The table below lists the maximum atomic spin moment, mean nearest-neighbour distance, layer spacing and work function of 6 sheets that contain sulfur. All values were calculated with PBE+D3(BJ) in the unnamed plane-wave code.

| crystal | form | max. spin moment of an atom (μB) | mean nearest-neighbour distance (Å) | layer spacing (Å) | work function (eV) |
|---|---|---|---|---|---|
| MgTiP2S6 | 2 layers | 1.10 | 2.1580 | 6.293 | 4.37 |
| MnS2 | parallel, S over Mn | 2.65 | 2.3199 | 5.715 | 5.70 |
| HfVS4 | 2 layers | 0.94 | 2.4079 | 5.611 | 5.83 |
| NbVSnS6 | 2 layers | 0.82 | 2.4251 | 5.605 | 5.83 |
| VSnSeS3 | 2 layers | 0.80 | 2.4199 | 5.556 | 5.60 |
| VSnS4 | 2 layers | 0.70 | 2.3904 | 5.505 | 5.97 |

There is a general tendency for the maximum atomic spin moment and the layer spacing to rise together, so a larger maximum atomic spin moment usually comes with a larger layer spacing. MnS2 and MgTiP2S6 go against this tendency. MnS2 has the larger maximum atomic spin moment of the two (2.65 μB against 1.10 μB), but its layer spacing (5.715 Å) is smaller than that of MgTiP2S6 (6.293 Å). Of the crystals in the table, MnS2 has the largest maximum atomic spin moment, at 2.65 μB, and VSnS4 has the smallest maximum atomic spin moment, at 0.70 μB.